The ionisation energy and band gap tabulated here were calculated for 10 single layers that contain bromine. The calculations used HSE06 and were run in VASP 6.6.1. The crystal structures were relaxed beforehand with PBE, a different method from the one used for the values here.

| crystal | ionisation energy (eV) | band gap (eV) |
|---|---|---|
| NbIBrO | 6.1 | 1.96 |
| GaCuBr4 | 6.3 | 1.74 |
| Cu2ReBr6 | 6.7 | 1.93 |
| GaAgBr4 | 7.1 | 2.64 |
| GeBrN | 7.3 | 2.62 |
| BiSbBr6 | 7.5 | 3.26 |
| PbBrCl | 7.8 | 3.82 |
| SrCaCd2Br8 | 8.3 | 4.49 |
| CaCdBr4 | 8.3 | 4.58 |
| SrCa3Cd4Br16 | 8.3 | 4.55 |

The 3 crystals that contain calcium have a mean ionisation energy of 8.3 eV, against 7.0 eV for the rest. Crystals with a higher ionisation energy tend, on the whole, to have a larger band gap as well. An exception is GaCuBr4 compared with NbIBrO: although the ionisation energy of GaCuBr4 is higher (6.3 eV against 6.1 eV), its band gap is smaller (1.74 eV against 1.96 eV).